## Calculated Poisson's ratio and elastic constant C12 for elemental crystals

Listed below are 9 elemental crystals with their Poisson's ratio and elastic constant C12, as calculated with EAM in LAMMPS.

| crystal | Poisson's ratio | C12 (GPa) |
|---|---|---|
| Ru (hcp) | 0.3162 | 325 |
| Re (fcc) | 0.3104 | 311 |
| Re (hcp) | 0.3074 | 300 |
| Ru (fcc) | 0.2361 | 210 |
| Mo (bcc) | 0.2955 | 167 |
| Au (hcp) | 0.4189 | 156 |
| Cu (hcp) | 0.3523 | 128 |
| Mg (bcc) | 0.3490 | 36 |
| Mg (fcc) | 0.2937 | 29 |

Between the Poisson's ratio and the elastic constant C12, the table revealed no consistent tendency. A mean Poisson's ratio of 0.2801 was found for the 3 crystals that have the fcc structure, compared with 0.3399 for the remainder. The Poisson's ratio was almost equal for Mo (0.2955) and Mg (fcc) (0.2937), whereas the elastic constant C12 was distinctly different (167 GPa and 29 GPa). Of the crystals listed, Au had the highest Poisson's ratio, 0.4189, and Ru (fcc) had the lowest Poisson's ratio, 0.2361.